## Crystals that contain lanthanum: formation energy, bulk modulus and Debye temperature

This section looks at 8 crystals that contain lanthanum. For each of them, the formation energy, bulk modulus and Debye temperature were calculated with PBEsol, using VASP.

\begin{tabular}{lrrrr}
\hline
crystal & structure & formation energy (eV/atom) & bulk modulus (GPa) & elastic Debye temperature (K) \\
\hline
LaMg & CsCl type & -0.098 & 37.08 & 233.72 \\
LaY3 & Cu3Au type & 0.031 & 38.60 & 201.70 \\
LaCd & CsCl type & -0.309 & 50.41 & 174.45 \\
LaSnPb2 & P4/mmm & -0.539 & 57.63 & 178.34 \\
LiLaCdAs2 & Pmmm & -0.769 & 64.56 & 284.56 \\
LaAl3Ag2 & P6/mmm & -0.412 & 92.58 & 364.82 \\
LaNi2Si2 & I4/mmm & -0.830 & 132.17 & 409.99 \\
LaNbGe2O8 & I-4m2 & -2.335 & 174.13 & 485.28 \\
\hline
\end{tabular}

The highest formation energy is found for LaY3 and the lowest for LaNbGe2O8, with values of 0.031 eV/atom and -2.335 eV/atom. When the crystals are compared, those with a higher formation energy usually show a lower bulk modulus, though there may be exceptions. LaY3 and LaMg go against this tendency. LaY3 has the higher formation energy of the two (0.031 eV/atom against -0.098 eV/atom), but its bulk modulus (38.60 GPa) is higher than that of LaMg (37.08 GPa).